Calculated minimum direct gap and effective electron mass of crystals that contain silicon

For 13 crystals that contain silicon, we calculated the minimum direct gap and effective electron mass with PBEsol, using CP2K. The results are collected in the table below. The crystal structures had been relaxed with PBE before these calculations. Unlike the other columns, the mean atomic mass is fixed by the formula and was not calculated.

```
crystal,minimum direct gap (eV),mean atomic mass (u),electron mass (mₑ)
Si2GeO6 (C222),4.41,25.0,0.531
Mg2ZrSiO6 (R3),4.66,26.4,0.769
SnSiO4 (C2),2.54,35.1,0.653
ScAlSi2O7 (C2),4.54,21.8,1.386
ZnSiO3 (Cm),0.74,28.3,0.325
ZrSi2GeO8 (I-4),2.11,29.0,0.396
ZrSiGeO6 (P2),4.53,32.0,0.780
Zr2TiSiO8 (Cmmm),1.52,32.2,1.402
YScSi2O7 (C2),4.74,27.5,1.944
SiO2 (C2/c),5.43,20.0,0.538
MgSiO3 (R3c),4.77,20.1,0.404
MgZnSi2O6 (R3),4.26,24.2,0.351
SiGeSnO6 (P2),2.71,35.0,0.474
```

The minimum direct gap and the mean atomic mass broadly move in opposite directions: a larger minimum direct gap usually goes with a lower mean atomic mass. An example that departs from the trend is SiGeSnO6. Its minimum direct gap of 2.71 eV lies above the 0.74 eV of ZnSiO3, yet its mean atomic mass is higher: 35.0 u against 28.3 u. Among these crystals, SiO2 has the largest minimum direct gap, 5.43 eV, and ZnSiO3 the smallest, 0.74 eV. A similar minimum direct gap does not imply a similar mean atomic mass, as YScSi2O7 and MgSiO3 show: 4.74 eV and 4.77 eV in minimum direct gap, but 27.5 u and 20.1 u in mean atomic mass.